For 13 crystals of four elements I ran PET-OMAD-S calculations in UPET. The table gives the resulting estimated Vickers hardness, elastic constant C44 and elastic constant C33.

```
crystal,structure,estimated Vickers hardness (GPa),C44 (GPa),C33 (GPa)
Ga5BP2N4,P3m1,12.0,69.5,334.09
Al2GaPN2,P3m1,9.8,62.6,301.89
Ga6AsPN4,P3m1,9.0,59.9,250.37
Al4SbAs2P,I-42m,5.4,47.7,97.73
GaIn2AsP2,I-4m2,4.7,40.1,94.26
In4AsPN2,P-42m,5.6,37.3,118.53
Al3Ga2BAs6,P3m1,5.8,33.9,160.98
Ga4SbAs2P,R3m,5.3,31.5,128.07
AlIn4BP6,P3m1,4.3,29.1,159.76
AlGa3SbAs3,P3m1,4.9,27.8,127.63
Ga5InSbAs5,P3m1,4.7,26.7,117.54
In4B2Sb3P3,P3m1,4.2,22.6,141.34
Ga3InSb3As,P3m1,3.5,19.3,102.56
```

The estimated Vickers hardness ranges from 3.5 GPa for Ga3InSb3As to 12.0 GPa for Ga5BP2N4. Crystals with a higher elastic constant C44 mostly have a higher estimated Vickers hardness too. Compare GaIn2AsP2 and Ga4SbAs2P. The elastic constant C44 of GaIn2AsP2 is higher (40.1 GPa against 31.5 GPa), but its estimated Vickers hardness, 4.7 GPa, is lower than that of Ga4SbAs2P, 5.3 GPa. Whether each of these crystals can be made is open. Calculations of this kind do not answer it, and some crystals are purely theoretical.